### Computed degree of spin polarisation near the Fermi level and net spin moment per atom across crystals of four elements

Each row below is one of 9 crystals of four elements, with its degree of spin polarisation near the Fermi level and net spin moment per atom as calculated by VASP using optB86b-vdW. The geometries going into these calculations come from a prior relaxation with PBE+D3(BJ).

\begin{tabular}{lrr}
\hline
crystal & degree of spin polarisation (\%) & net moment per atom (μB) \\
\hline
NbReSe2S2 (P3m1) & 5.6 & 0.025 \\
NaTiWO4 (P3m1) & 40.0 & 0.098 \\
VSn2Se2S4 (P3m1) & 80.1 & 0.114 \\
VWTe2Se2 (P3m1) & 33.1 & 0.136 \\
VSnTe2S2 (P-6m2) & 17.9 & 0.137 \\
VWSe3S (P3m1) & 19.9 & 0.142 \\
VWTe2S2 (P-6m2) & 32.3 & 0.159 \\
VMoTe2S2 (P-6m2) & 30.4 & 0.161 \\
VSnSeS3 (P3m1) & 71.9 & 0.178 \\
\hline
\end{tabular}

Of all entries, NbReSe2S2 has the lowest degree of spin polarisation near the Fermi level and VSn2Se2S4 the highest, at 5.6 % and 80.1 % respectively. In this table, net spin moment per atom and degree of spin polarisation near the Fermi level do not appear to be related in any clear way. The 3 crystals that contain tin have a mean degree of spin polarisation near the Fermi level of 56.6 %. The others average 26.9 %.